Band gap, density and mean nearest-neighbour distance across crystals of space group R-3c

I calculated the band gap, density and mean nearest-neighbour distance for 7 crystals of space group R-3c with LDA, using VASP, and put the results in the table below.

| crystal | band gap (eV) | density (g/cm³) | mean nearest-neighbour distance (Å) |
|---|---|---|---|
| Au2Cl3 | 0.000 | 7.83 | 2.5640 |
| Cu5W | 0.000 | 11.70 | 2.5236 |
| Al2Se3 | 1.319 | 4.83 | 2.4989 |
| Al2S3 | 2.347 | 2.97 | 2.3560 |
| LaScO3 | 3.975 | 6.05 | 2.1167 |
| Sr3Mo2O9 | 2.675 | 5.70 | 2.0287 |
| Al2O3 | 6.373 | 4.04 | 1.8487 |

The 3 crystals that contain oxygen have a mean band gap of 4.341 eV. The rest come to 0.916 eV. Going up in band gap, the mean nearest-neighbour distance mostly goes down: a larger band gap tends to come with a smaller mean nearest-neighbour distance. One exception is LaScO3 compared with Sr3Mo2O9: the band gap of LaScO3 is larger (3.975 eV against 2.675 eV), but its mean nearest-neighbour distance is larger, at 2.1167 Å against 2.0287 Å.